# The net spin moment per atom and band gap on the k-point mesh of crystals that contain lanthanum

For this comparison I took 9 crystals that contain lanthanum and calculated their net spin moment per atom and band gap on the k-point mesh with PBE+U, using VASP. A gap below 0.1 eV counts as zero. The mean atomic mass is not a result of the calculations. I read it off the formula.

```
crystal,structure,mean atomic mass (u),net moment per atom (μB),gap on the k-point mesh (eV)
La3FeSnO8,Cmcm,55.33,0.385,1.7
La2YCr3O9,P6_3cm,44.45,0.600,1.1
La3CrPbO8,Cmcm,61.84,0.077,1.0
SrLaMn3O7,P2_1,41.94,0.333,0.9
LaCr3CdO7,Cmm2,43.28,0.750,0.8
Li2La2Cr3O10,Immm,35.75,0.353,0.6
LaNiO3,R-3c,49.12,0.200,0.0
La5Gd3Ir2Pb2,F-43m,163.76,0.000,0.0
La3Mn5SnO14,P321,44.96,0.870,0.0
```

There is no obvious pattern connecting the band gap on the k-point mesh with the net spin moment per atom in this set.